**Crystals that contain oxygen: band gaps**

So far, 6 crystals that contain oxygen have been calculated with HSE06 in Quantum ESPRESSO, and their band gaps are listed in the table. As input, the calculations used structures previously relaxed with PBEsol. As for the mean atomic mass, it is given by the formula rather than computed.

| crystal | structure | mean atomic mass (u) | band gap (eV) |
|---|---|---|---|
| ZnMoO3 | R-3 | 41.87 | 0.0 |
| Ta2NbPO10 | Cm | 46.13 | 3.7 |
| BaO2 | I4/mmm | 56.44 | 3.8 |
| BaSrZnWO6 | F-43m | 57.02 | 4.0 |
| Sr6Si2SO | C2/m | 62.99 | 1.1 |
| Lu2O3 | P-3m1 | 79.59 | 6.0 |

- Among these crystals, Lu2O3 has the largest band gap (6.0 eV) and ZnMoO3 the smallest (0.0 eV).
- Looking across the table, mean atomic mass and band gap tend to rise together, although the trend is not strict.
- For Sr6Si2SO and BaO2, things go the other way: Sr6Si2SO leads in mean atomic mass with 62.99 u against 56.44 u, but its band gap is smaller, at 1.1 eV compared with 3.8 eV.